Table of work function and density of states near the Fermi level for films with (001) faces

Below are work function and density of states near the Fermi level of 6 films with (001) faces. All values were calculated in GPAW 26.7.0 with PBE. Before these calculations, each structure was relaxed with LDA.

```
crystal       crystal structure                     film  work function (eV)  DOS within 0.2 eV of the Fermi level (states/eV per atom)
CaGe(001)                  Cmcm                    3.9 Å               2.868                                                      1.112
Al2CoRu(001)               P2_1                    9.3 Å               4.527                                                      1.078
TiSi(001)                     –  10 Å, Si at the surface               4.094                                                      0.821
TiB(001)                   Pnma                    6.7 Å               3.670                                                      0.768
MnSe(001)                     –  10 Å, Mn at the surface               3.989                                                      0.751
CuS(001)                   Cmcm                   21.1 Å               3.042                                                      0.224
```

Across the table, work function and density of states near the Fermi level vary without a clear relation. The largest work function belongs to Al2CoRu(001), at 4.527 eV. The smallest work function belongs to CaGe(001), at 2.868 eV.